Each of the 9 crystals of space group P-4m2 in the table was calculated with PET-MAD-S 1.6+D3(BJ) in UPET 0.3.1, and the columns give the resulting elastic constant C13 and minimum optical phonon frequency.

| crystal | C13 (GPa) | min. optical phonon at Γ (cm⁻¹) |
|---|---|---|
| GaBN2 | 189.43 | 345.7 |
| GePbC2 | 91.07 | 137.2 |
| Zn2SeS | 57.05 | 83.1 |
| Cd2SeS | 51.25 | 44.5 |
| GaIn2As2P | 49.35 | 42.4 |
| LiIn3P2Te2 | 31.20 | 40.6 |
| Hg2SeS | 48.48 | 22.8 |
| Ba2Zr2N3F3 | 63.47 | 15.5 |
| CdHgI4 | 10.89 | 14.8 |

Crystals with a higher elastic constant C13 mostly have a higher minimum optical phonon frequency as well, though not without exception. Against this tendency, Ba2Zr2N3F3 combines a higher elastic constant C13 than GaIn2As2P (63.47 GPa against 49.35 GPa) with a minimum optical phonon frequency that is lower (15.5 cm⁻¹ against 42.4 cm⁻¹). The highest elastic constant C13 in the table belongs to GaBN2 (189.43 GPa), the lowest to CdHgI4 (10.89 GPa). Down one group, with everything else unchanged, the elastic constant C13 falls throughout: Zn2SeS 57.05 GPa, Cd2SeS 51.25 GPa, Hg2SeS 48.48 GPa.